We calculate density of states near the Fermi level and work function for 15 films that contain platinum with PBE, running SIESTA, and list the results below.

\begin{tabular}{lrrrr}
\hline
crystal & crystal structure & film & DOS within 0.2 eV of the Fermi level (states/eV per atom) & work function (eV) \\
\hline
NiPtSiGe(010) & P2\_1/m & 7.1 Å & 0.436 & 4.6 \\
CoNi3Pt2(100) & – & 13 Å, Pt at the surface & 1.402 & 5.1 \\
Ni4PtSi2Ge(100) & – & 9 Å, Pt at the surface & 0.544 & 4.9 \\
Al2PtIr(110) & P4/mmm & 6.1 Å & 0.599 & 4.8 \\
Mg2PdPt(010) & C2/m & 4.5 Å & 0.500 & 3.5 \\
PtRhPb4(110) & Cmme & 10.1 Å & 0.701 & 3.8 \\
AuPtSn2(11-20) & P-3m1 & 8.6 Å & 0.628 & 4.4 \\
Ga3CoPt2(001) & – & 8 Å, Co at the surface & 0.715 & 4.6 \\
Ti2AlPt(110) & – & 8 Å, Pt at the surface & 1.097 & 3.4 \\
NiPtSi2(010) & – & 12 Å, Pt at the surface & 0.506 & 4.5 \\
PtTeSe(11-20) & P3m1 & 9.8 Å & 0.427 & 4.9 \\
Co3PdPt2(110) & – & 11 Å, Pd at the surface & 1.351 & 4.5 \\
Ag2Pt4Mo3(001) & – & 12 Å, Ag at the surface & 0.770 & 4.3 \\
VPt2(110) & Immm & 8.9 Å & 1.177 & 5.0 \\
CoNi2CuPt(001) & – & 12 Å, Pt at the surface & 1.330 & 5.1 \\
\hline
\end{tabular}

For this set, knowing the density of states near the Fermi level tells us little about the work function. Among these crystals, CoNi3Pt2(100) shows the highest density of states near the Fermi level (1.402 states/eV per atom), while PtTeSe(11-20) shows the lowest (0.427 states/eV per atom). PtRhPb4(110) matches Ga3CoPt2(001) closely in density of states near the Fermi level (0.701 states/eV per atom against 0.715 states/eV per atom) but not in work function, where it has 3.8 eV against 4.6 eV.